## Calculated densities of states near the Fermi level for crystals that contain oxygen

For 9 crystals that contain oxygen the table gives densities of states near the Fermi level. The numbers were calculated with WC, run in Elk. The atoms sit where a prior r2SCAN relaxation put them. No calculation is needed for the mean atomic mass, since the formula fixes it.

| crystal | structure | mean atomic mass (u) | DOS within 0.2 eV of the Fermi level (states/eV per atom) |
|---|---|---|---|
| Ba2TaIrO6 | P4/mmm | 74.4 | 0.26 |
| BaTaO3 | cubic perovskite | 73.3 | 0.24 |
| LaTiTeO2 | P4/mmm | 69.3 | 0.43 |
| SrCd3O4 | Pm-3m | 61.1 | 0.15 |
| BaNbO3 | cubic perovskite | 55.6 | 0.25 |
| CaCd3O4 | Pm-3m | 55.2 | 0.11 |
| SbO2 | I4_1/amd | 51.3 | 0.23 |
| BaSrNb2O6 | P4/mmm | 50.7 | 0.26 |
| Cu2O | antifluorite | 47.7 | 1.41 |

Plot density of states near the Fermi level against mean atomic mass for this set and you get a scatter without an obvious trend. Cu2O has the highest density of states near the Fermi level in the table, 1.41 states/eV per atom, while CaCd3O4 has the lowest, 0.11 states/eV per atom.